### Calculated change in volume per atom, distance to the site's neighbours and maximum gap near the Fermi level for point defects in crystals that contain tin

For 8 point defects in crystals that contain tin, the change in volume per atom, distance to the site's neighbours and maximum gap near the Fermi level given below were obtained from rev-vdW-DF2 calculations performed in VASP.

```
crystal    crystal structure                      defect  change in volume (%)  mean distance to neighbours (Å)  max. gap near the Fermi level (eV)
SnBiSbTe4                R3m  Ge-doped, cell of 28 atoms                  −2.2                            3.067                               0.205
SnBi4Te7               P-3m1                      25% Pb                  −1.1                            3.222                               0.227
PtSnS4                  P3m1  Bi-doped, cell of 24 atoms                   3.2                            2.709                               0.293
SnSe2              CdI2 type  Si-doped, cell of 27 atoms                  −1.9                            2.535                               0.306
ZrSnSe2S2               P3m1                    12.5% Cl                  −0.3                            2.702                               0.427
GeSnSeS               Pmn2_1                    12.5% Sb                   1.7                            2.939                               0.512
ZnSnS2                  R-3m  As-doped, cell of 32 atoms                  −3.2                            2.370                               0.651
SnS2                  P6_3mc                      25% Se                  −1.8                            2.559                               0.712
```

Among the entries, the largest distance to the site's neighbours belongs to SnBi4Te7 with 25% Pb, at 3.222 Å, and the smallest to As-doped ZnSnS2, at 2.370 Å. For the majority of entries, a larger maximum gap near the Fermi level is accompanied by a smaller distance to the site's neighbours.

GeSnSeS with 12.5% Sb and Si-doped SnSe2 depart from this tendency. GeSnSeS with 12.5% Sb has the larger maximum gap near the Fermi level (0.512 eV against 0.306 eV), yet its distance to the site's neighbours (2.939 Å) is larger than that of Si-doped SnSe2 (2.535 Å). The mean distance to the site's neighbours is 2.656 Å among the 5 crystals that contain sulfur and 2.941 Å among the remainder.